## Films with (11-20) faces: net spin moment per atom and work function

Calculations with PBEsol in GPAW give the net spin moment per atom and work function shown here. The set holds 6 films with (11-20) faces. Before these calculations, the crystal structures had been relaxed with another method, PBE.

```
crystal,crystal structure,film,net moment per atom (μB),work function (eV)
CoCu(11-20),WC type,7.5 Å,0.9,3.95
Ta5V2N7(11-20),–,"10 Å, V at the surface",0.2,4.15
AlCo(11-20),R-3m,5.4 Å,0.4,4.22
CoRh(11-20),WC type,6.6 Å,1.4,4.54
CoPt(11-20),R-3m,6.8 Å,1.2,4.90
MnTe(11-20),NiAs type,4.2 Å,2.3,4.75
```

At the top of the range is CoPt(11-20), with the largest work function: 4.90 eV. At the bottom is CoCu(11-20), with 3.95 eV. As a rule, a larger net spin moment per atom goes with a larger work function. Some crystals may not follow it. Not every crystal fits. CoCu(11-20) has a larger net spin moment per atom than Ta5V2N7(11-20) (0.9 μB against 0.2 μB), but a smaller work function (3.95 eV against 4.15 eV).